# Bulk modulus, maximum zone-centre phonon frequency without LO shift, mean nearest-neighbour distance and Young's modulus in crystals of space group Pmc2_1

Using UPET 0.3.1 and PET-MAD-S 1.6, I worked out the bulk modulus, maximum zone-centre phonon frequency without LO shift, mean nearest-neighbour distance and Young's modulus of 8 crystals of space group Pmc2_1. The results are gathered in the table.

| crystal | bulk modulus (GPa) | max. phonon at Γ, no LO shift (cm⁻¹) | mean nearest-neighbour distance (Å) | Young's modulus (GPa) |
|---|---|---|---|---|
| SrLi2CdSb2 | 26.62 | 333.3 | 2.9107 | 44.31 |
| Th2SiGe | 92.91 | 282.2 | 2.8493 | 119.10 |
| ZrPdSi2 | 130.18 | 344.0 | 2.5615 | 137.87 |
| HfPtSi2 | 146.75 | 367.8 | 2.5397 | 156.21 |
| ZrTiSi2 | 133.57 | 426.0 | 2.5330 | 223.00 |
| TiMoSi2 | 181.41 | 463.2 | 2.4527 | 255.45 |
| Pt2SiSn | 85.39 | 398.2 | 2.4419 | 67.66 |
| ScHfB2 | 108.52 | 650.9 | 2.1533 | 230.90 |

TiMoSi2 has the highest Young's modulus here (255.45 GPa), while SrLi2CdSb2 sits at the other end with 44.31 GPa. Crystals with a higher bulk modulus mostly turn out to have a higher Young's modulus as well. The tendency does not hold for HfPtSi2 compared with ScHfB2. Although the bulk modulus of HfPtSi2 is higher (146.75 GPa against 108.52 GPa), its Young's modulus, 156.21 GPa, is lower than the 230.90 GPa of ScHfB2.